# Minimum direct gap and effective electron mass of crystals that contain nitrogen

For 11 crystals that contain nitrogen, the minimum direct gap and effective electron mass were calculated at the SCAN level using VASP 6.6.1. The results are collected in the following table. Structural relaxation was carried out separately, with PBEsol, prior to these calculations.

```
crystal,structure,minimum direct gap (eV),electron mass (mₑ)
Ga3InN4,Pm,1.28,0.133
ScAl2In3N6,Cm,1.73,0.218
ScInN2,P-6m2,1.00,0.134
Y2GaBN4,P3m1,1.42,0.214
Al3AsPN,Imm2,0.80,0.205
AlGa3In2N6,Cm,1.26,0.153
ScAlN2,R-3m,1.95,0.381
Al2GaBN4,P3m1,3.94,0.314
Sc3GaIn3N7,R3m,1.34,0.370
Ga2InN3,P3m1,0.72,0.098
Sc3In2N5,R-3m,2.27,0.638
```

The largest minimum direct gap in the table belongs to Al2GaBN4, with 3.94 eV. The smallest belongs to Ga2InN3, with 0.72 eV. As a rule, though not without exception, a crystal with a larger minimum direct gap also has a larger effective electron mass.

An exception: Ga3InN4 has a larger minimum direct gap than Al3AsPN (1.28 eV and 0.80 eV), but the effective electron mass of Ga3InN4, 0.133 mₑ, is smaller than that of Al3AsPN, 0.205 mₑ. Another counterexample follows from the values for ScAl2In3N6 and Sc3GaIn3N7. The minimum direct gap is 1.73 eV for ScAl2In3N6 and 1.34 eV for Sc3GaIn3N7, and the effective electron mass is 0.218 mₑ for ScAl2In3N6 and 0.370 mₑ for Sc3GaIn3N7, so ScAl2In3N6 has the larger minimum direct gap but its effective electron mass is smaller.